I calculated the maximum atomic spin moment and change in volume per atom of 7 phosphorus-doped crystals with r2SCAN, using VASP, and collected the results in the following table.

```
crystal   crystal structure                     defect  max. spin moment of an atom (μB)  change in volume (%)
Rb2Te          antifluorite  P-doped, cell of 24 atoms                              0.35                 -1.63
BaNa2S2               P-3m1  P-doped, cell of 30 atoms                              0.33                  0.98
Zn2CdO3              P6_3mc  P-doped, cell of 36 atoms                              0.33                  2.42
MgO               rock salt  P-doped, cell of 32 atoms                              0.32                  7.30
Zn2Sn3O8             P6_3mc  P-doped, cell of 26 atoms                              0.29                  2.87
SiCO4                I4_1md  P-doped, cell of 24 atoms                              0.27                  3.62
LiC                    Immm  P-doped, cell of 32 atoms                              0.23                  3.50
```

I found that a larger change in volume per atom usually went together with a smaller maximum atomic spin moment. The trend was broken by P-doped MgO and P-doped LiC: although the change in volume per atom of P-doped MgO (7.30 %) was larger than that of P-doped LiC (3.50 %), its maximum atomic spin moment (0.32 μB) was larger than that of P-doped LiC (0.23 μB). P-doped Rb2Te had the largest maximum atomic spin moment of all the crystals, 0.35 μB, whereas the maximum atomic spin moment of P-doped LiC was the smallest, 0.23 μB.